### Crystals of space group Cmmm: entropy at 298 K and transverse speed of sound

Listed here are 11 crystals of space group Cmmm with their entropy at 298 K and transverse speed of sound, as calculated with r2SCAN in VASP 6.6.1.

```
crystal    entropy at 298 K (J/(K·mol of atoms))  transverse speed of sound (km/s)
Si3GeO8                                     8.97                              6.50
TiSi3O8                                     9.86                              6.61
Si3SnO8                                    10.60                              5.81
Si2GeSnO8                                  11.82                              5.31
HfSi2SnO8                                  14.00                              4.62
Si2SnPbO8                                  15.02                              4.13
Al3Ni5                                     24.87                              3.56
AlMo                                       25.60                              3.65
NbAl                                       25.95                              3.54
TaMo                                       32.61                              2.40
Al3Pt5                                     35.35                              2.34
```

The highest transverse speed of sound in the table belongs to TiSi3O8 (6.61 km/s), the lowest to Al3Pt5 (2.34 km/s). On the whole, the entropy at 298 K is lower where the transverse speed of sound is higher. Compare TiSi3O8 and Si3GeO8. Although the transverse speed of sound of TiSi3O8 (6.61 km/s) is higher than that of Si3GeO8 (6.50 km/s), the entropy at 298 K of TiSi3O8 (9.86 J/(K·mol of atoms)) is higher than that of Si3GeO8 (8.97 J/(K·mol of atoms)).